**Effective electron mass and formation energy in a set of crystals that contain scandium**

This table covers effective electron mass and formation energy for 10 crystals that contain scandium. The numbers come from calculations. They were run in the unnamed code with r2SCAN+D3(BJ)-ATM. The atomic mass values are not results of the calculations. They follow from the composition in the formula.

```
crystal           structure  electron mass (mₑ)  mean atomic mass (u)  formation energy (eV/atom)
ScBN2                  R-3m               0.429                    21                      -0.401
Sc2SiGeO7                Cm               2.163                    28                      -3.131
YSc2In2N5               R3m               0.582                    48                      -1.263
Sc3Al3Ga2In3BN12         P3               0.250                    37                      -0.984
ScAlIn2N4              Fmmm               0.184                    45                      -0.792
ScAlIn2N4                C2               0.231                    45                      -0.786
LiScO2             P6_3/mmc               0.600                    21                      -3.104
ScIn2Cu3O6             C2/m               0.622                    47                      -1.742
BaCaScTaO6            F-43m               0.579                    50                      -3.463
LaSc2BiO6                R3               0.666                    53                      -3.216
```

The top value of the formation energy belongs to ScBN2: -0.401 eV/atom. The bottom value belongs to BaCaScTaO6: -3.463 eV/atom. The formation energy tends to go against the effective electron mass. Crystals whose effective electron mass is larger mostly have a formation energy that is lower. An exception is ScIn2Cu3O6 compared with BaCaScTaO6. Its effective electron mass is larger: 0.622 mₑ versus 0.579 mₑ. Its formation energy is higher: -1.742 eV/atom versus -3.463 eV/atom. YSc2In2N5 and BaCaScTaO6 have nearly the same effective electron mass: 0.582 mₑ and 0.579 mₑ. Their formation energy differs clearly: -1.263 eV/atom and -3.463 eV/atom. Averages help here. The 5 crystals that contain oxygen reach a mean formation energy of -2.931 eV/atom. The rest give a mean of -0.845 eV/atom.